# Data set: energy above the bulk and mean nearest-neighbour distance of sheets that contain selenium

Included here are 11 sheets that contain selenium, each with its energy above the bulk and mean nearest-neighbour distance. The calculations were carried out in UPET 0.3.1 at the PET-OMat-S+D3(BJ) level.

```
crystal,form,energy above the bulk (J/m²),mean nearest-neighbour distance (Å)
Hg3AsSe3SI,2 layers,0.44,2.5291
Sb4Te2SeS3,2 layers,0.35,2.7781
Bi2Te2Se,3 layers,0.42,3.0540
PtSn2Se4S2,single layer,0.40,2.5447
Sn2TeSe2S,2 layers,0.38,2.7153
Hf2Se3S,single layer,0.40,2.6146
Sb2TeSeS,3 layers,0.35,2.7931
GaTlTeSe,single layer,0.31,2.6796
WMoSe3S,3 layers,0.56,2.4687
GeSn2Se5S,single layer,0.35,2.6002
InSbTe2Se,3 layers,0.50,2.9098
```

The energy above the bulk of a crystal here gives little indication of its mean nearest-neighbour distance. At 0.56 J/m², the energy above the bulk of WMoSe3S is the highest in the table, whereas that of GaTlTeSe, at 0.31 J/m², is the lowest.